This table collects calculated substitution energy, distance to the site's neighbours and change in volume per atom for 9 point defects in crystals that contain bismuth, obtained with SevenNet-l3i5 in SevenNet 0.13.0.

```
crystal,crystal structure,defect,substitution energy (eV),mean distance to neighbours (Å),change in volume (%)
TaBiSN2,P-6m2,"Si-doped, cell of 30 atoms",-3.266,1.7436,-1.371
Li6LaYBi4,P2/m,"Se-doped, cell of 24 atoms",-1.488,3.1517,-1.337
TlBi2,P6/mmm,"Ag-doped, cell of 36 atoms",0.552,3.6420,-0.528
NaBi2,cubic Laves,"Pb-doped, cell of 24 atoms",-0.063,3.2837,-0.082
SiBi12O20,I23,"N-doped, cell of 33 atoms",4.346,2.2220,0.767
Y3BiO3,C2/m,"P-doped, cell of 28 atoms",3.291,2.6853,2.731
La2BiO2,I4/mmm,"S-doped, cell of 25 atoms",3.582,2.6602,3.310
BaBiO3,R-3,"P-doped, cell of 30 atoms",4.294,2.5182,3.361
YBiO4,I4_1/amd,"Ba-doped, cell of 24 atoms",4.627,2.6539,7.248
```

Of all entries, Ba-doped YBiO4 has the highest substitution energy, 4.627 eV, and Si-doped TaBiSN2 the lowest, -3.266 eV. Where the substitution energy is higher, the change in volume per atom is usually larger too.

Compare N-doped SiBi12O20 and S-doped La2BiO2: the substitution energy is 4.346 eV for N-doped SiBi12O20 and 3.582 eV for S-doped La2BiO2, yet the change in volume per atom of N-doped SiBi12O20, 0.767 %, is smaller than that of S-doped La2BiO2, 3.310 %. For the 5 crystals that contain oxygen, the mean substitution energy comes to 4.028 eV. The remaining crystals average -1.066 eV.

The energies listed are for neutral defects, where atoms are exchanged with the pure elements.